**Crystals that contain niobium with their computed maximum zone-centre phonon frequency without LO shift and minimum direct gap**

The table below lists the maximum zone-centre phonon frequency without LO shift and minimum direct gap of 14 crystals that contain niobium. All values were calculated with PBEsol in VASP.

| crystal | structure | max. phonon at Γ, no LO shift (cm⁻¹) | minimum direct gap (eV) |
|---|---|---|---|
| Li2NbSbO6 | P4/mmm | 899 | 2.01 |
| NaNbO3 | Pnma | 899 | 2.03 |
| NbAg3S4 | P-43m | 388 | 1.99 |
| YNbO4 | I-4m2 | 688 | 2.39 |
| BaLiTiNbO6 | F-43m | 849 | 1.67 |
| LiNbS3 | R3c | 445 | 0.67 |
| NbTlO4 | Cmmm | 735 | 1.36 |
| Na2TaNbO6 | R-3 | 924 | 2.32 |
| YNbO4 | Cmmm | 784 | 2.45 |
| Rb2NbVO6 | Fm-3m | 786 | 0.58 |
| Li2TaNbO6 | P4/mmm | 910 | 2.04 |
| NbBiO4 | P2/c | 731 | 2.22 |
| NbInPb2O6 | Amm2 | 733 | 2.85 |
| ScNbPb2O6 | Pmm2 | 732 | 2.32 |

In this table the maximum zone-centre phonon frequency without LO shift and the minimum direct gap show no clear relation to each other. A similar maximum zone-centre phonon frequency without LO shift does not guarantee a similar minimum direct gap. Compare YNbO4 (Cmmm) (784 cm⁻¹, 2.45 eV) with Rb2NbVO6 (786 cm⁻¹, 0.58 eV).